### Crystals of three elements compared by volume per atom, density, band gap and Fermi velocity

Values: volume per atom, density, band gap and Fermi velocity of 7 crystals of three elements, obtained from PBEsol calculations run in ABINIT 10.8.3.

| crystal | structure | volume per atom (Å³) | density (g/cm³) | band gap (eV) | mean Fermi velocity (×10⁵ m/s) |
|---|---|---|---|---|---|
| Al2SbP | P4/mmm | 19.7 | 4.36 | 0.000 | 6.151 |
| AlRh2Ir | P4/mmm | 13.6 | 12.97 | 0.000 | 3.738 |
| TiAlRu2 | Heusler | 13.7 | 8.40 | 0.000 | 3.379 |
| WMoC2 | P-6m2 | 10.2 | 12.32 | 0.000 | 5.467 |
| VRuN2 | P-6m2 | 9.0 | 8.28 | 0.000 | 3.285 |
| In2AsN | P-4m2 | 21.2 | 6.25 | 0.000 | 2.922 |
| TiGa2Ag | P4/mmm | 15.6 | 7.85 | 0.000 | 4.867 |

The volume per atom ranges from 9.0 Å³ for VRuN2 to 21.2 Å³ for In2AsN. Where the density is higher, the volume per atom tends to be smaller. AlRh2Ir goes against this: its density is higher than that of VRuN2 (12.97 g/cm³ against 8.28 g/cm³), yet its volume per atom is larger (13.6 Å³ against 9.0 Å³). The higher density of AlRh2Ir comes from heavier atoms: 106.3 u on average, against 45.0 u for VRuN2. This outweighs its larger volume per atom.